Table lists 9 crystals that contain lead with mean nearest-neighbour distance, density and net spin moment per atom, calculated with PBE in Quantum ESPRESSO. Mean atomic mass is not a calculated result. It follows from the formula.

| crystal | structure | mean nearest-neighbour distance (Å) | density (g/cm³) | mean atomic mass (u) | net moment per atom (μB) |
|---|---|---|---|---|---|
| MnPb | P2_13 | 2.927 | 9.995 | 131 | 1.817 |
| NbFePb2O6 | P4/mmm | 2.132 | 8.368 | 66 | 0.420 |
| Co6PbSb | P4/mmm | 2.621 | 10.735 | 85 | 0.697 |
| TaFeGePbO6 | F-43m | 2.114 | 8.356 | 61 | 0.235 |
| FePb | P2_13 | 2.782 | 11.100 | 132 | 1.263 |
| TiPbN2 | P-6m2 | 2.229 | 7.599 | 71 | 0.250 |
| Co4GePb | P-6m2 | 2.424 | 10.630 | 86 | 0.591 |
| MnPbO3 | P6_3/mmc | 2.088 | 7.833 | 62 | 0.600 |
| MnPbO4 | Cmmm | 1.962 | 7.505 | 54 | 0.500 |

Crystals with a larger net spin moment per atom mostly have a higher mean atomic mass as well. MnPbO3 vs TiPbN2: the net spin moment per atom of MnPbO3 is larger (0.600 μB vs 0.250 μB), its mean atomic mass lower (62 u vs 71 u). Contrary to the trend.